### Formation energy, mean nearest-neighbour distance and elastic constant C11 for crystals of space group R-3m

The table lists 11 crystals of space group R-3m. For each, it gives the formation energy, mean nearest-neighbour distance and elastic constant C11. The values were calculated with PET-OMat-S in UPET.

```
crystal      formation energy (eV/atom)  mean nearest-neighbour distance (Å)  C11 (GPa)
LiScS2                            -1.78                                 2.60      126.8
Ca2PCl                            -1.74                                 2.89       73.8
Zr3TaN4                           -1.60                                 2.26      409.4
Ta2Nb3N5                          -0.92                                 2.20      376.5
Pb5SeS4                           -0.55                                 3.02       80.0
TaVC2                             -0.52                                 2.15      522.3
CoRu3Si8                          -0.32                                 2.40      197.9
TiNbCo4                           -0.23                                 2.47      339.7
MnFe2CoNi12                       -0.07                                 2.48      325.5
Ni2PtRu                            0.04                                 2.57      405.6
Mn2GaAg4Pb                         0.19                                 2.76      114.3
```

Of all the crystals, TaVC2 reached the highest elastic constant C11: 522.3 GPa. Ca2PCl had the lowest elastic constant C11: 73.8 GPa. A higher elastic constant C11 generally went with a smaller mean nearest-neighbour distance. This was a tendency, not a strict rule.

The tendency failed for Ni2PtRu and CoRu3Si8. Ni2PtRu had a higher elastic constant C11 (405.6 GPa against 197.9 GPa). But its mean nearest-neighbour distance of 2.57 Å was larger than the 2.40 Å of CoRu3Si8. Among the crystals that contain tantalum, 3 in all, the elastic constant C11 averaged 436.1 GPa. The remaining crystals averaged 207.9 GPa.